Crystals of space group I4/m: transverse speed of sound and elastic constant C33

This table collects calculated values for 15 crystals of space group I4/m. The properties shown are transverse speed of sound and elastic constant C33, and every value comes from PET-OMAD-S calculations in UPET.

| crystal | transverse speed of sound (km/s) | C33 (GPa) |
|---|---|---|
| ZrHf4N5 | 3.477 | 579 |
| ZrTi4N5 | 4.950 | 549 |
| Y4HfN5 | 4.345 | 404 |
| Sc4AlN5 | 6.044 | 401 |
| TiW4 | 2.358 | 378 |
| AgW4 | 2.143 | 375 |
| Li4WO4 | 3.873 | 260 |
| Ti5S4 | 3.763 | 196 |
| ScAu4 | 1.693 | 185 |
| Y5AuTe4 | 2.003 | 160 |
| ScAg4 | 2.123 | 136 |
| Mg5TeS4 | 3.672 | 124 |
| Sn4S5 | 2.039 | 120 |
| B2Te5 | 2.117 | 115 |
| In2Te5 | 1.602 | 53 |

Of all the crystals in the table, ZrHf4N5 has the highest elastic constant C33, at 579 GPa, and In2Te5 has the lowest elastic constant C33, at 53 GPa. There is a tendency in the table: where the transverse speed of sound is higher, the elastic constant C33 is usually higher as well. It is a tendency, not a strict law, so some crystals may not follow it. One exception is given by Sc4AlN5 and ZrHf4N5, with values of transverse speed of sound of 6.044 km/s and 3.477 km/s and values of elastic constant C33 of 401 GPa and 579 GPa. Here the crystal with the higher transverse speed of sound, Sc4AlN5, has the lower elastic constant C33. On average, the elastic constant C33 is 483 GPa for the 4 crystals that contain nitrogen and 191 GPa for all the others.